Listed below are the longitudinal speed of sound and density of 11 crystals that contain magnesium, as calculated with PET-OMAD-S in UPET 0.3.1.

| crystal | longitudinal speed of sound (km/s) | density (g/cm³) |
|---|---|---|
| MgAu2SnSe4 (C2/m) | 3.08 | 7.656 |
| Mg2Hg2SeS3 (P3m1) | 3.73 | 5.241 |
| Mg6BiSb3 (Cm) | 3.83 | 4.576 |
| Mg2SiSnN4 (I-4) | 7.53 | 4.261 |
| CaMg2SbN (P4/mmm) | 6.05 | 4.082 |
| MgAl2GeN4 (I-4) | 8.91 | 3.875 |
| Mg2ZnGeS4 (P4mm) | 6.04 | 3.752 |
| Mg2Zn3TeS4 (R3m) | 4.82 | 3.742 |
| Mg2Zn2TeS3 (P3m1) | 4.78 | 3.635 |
| SrMgSi (P4/nmm) | 5.26 | 3.092 |
| K4Mg4Sb3P (I4mm) | 3.73 | 3.037 |

The highest longitudinal speed of sound in the table belongs to MgAl2GeN4, with 8.91 km/s, and the lowest to MgAu2SnSe4, with 3.08 km/s. If you sort the crystals by density, the longitudinal speed of sound does not rise or fall in any clear pattern.

These calculations say nothing about whether every crystal here can be made, and some are known only on paper.